## Mean nearest-neighbour distance and elastic constant C12 of crystals that contain silver

Here are 17 crystals that contain silver. Their mean nearest-neighbour distance and elastic constant C12 were calculated with PET-MAD-S 1.6 in UPET 0.3.1.

```
crystal	mean nearest-neighbour distance (Å)	C12 (GPa)
LuYAgOs (F-43m)	3.00	76.5
CuAg2Sn (Heusler)	2.83	89.8
Y3AgAs2Te2 (P-4m2)	2.81	125.7
CuAgPdSn (F-43m)	2.76	106.4
Cu2AgSn (F-43m)	2.74	107.1
Li2AlAg (Heusler)	2.71	39.4
AgTe (zinc blende)	2.71	50.9
LiAl2AgTe4 (I-4)	2.67	28.8
CuAgCl2 (R-3m)	2.60	80.1
AgSe (zinc blende)	2.55	57.8
Ag2ClF (P4/mmm)	2.54	56.5
LiAgCl3 (R3c)	2.53	44.3
Ag5Cl4F (I4/mmm)	2.53	35.4
AgS (zinc blende)	2.45	67.3
Ag2S (Pn-3m)	2.35	48.0
Ag2O (Pn-3m)	2.06	79.7
Sc2AgSiN4 (P-6m2)	1.97	190.6
```

The mean nearest-neighbour distance says little about the elastic constant C12 here. The elastic constant C12 averages 37.5 GPa over the 3 crystals that contain lithium and 83.7 GPa over the rest.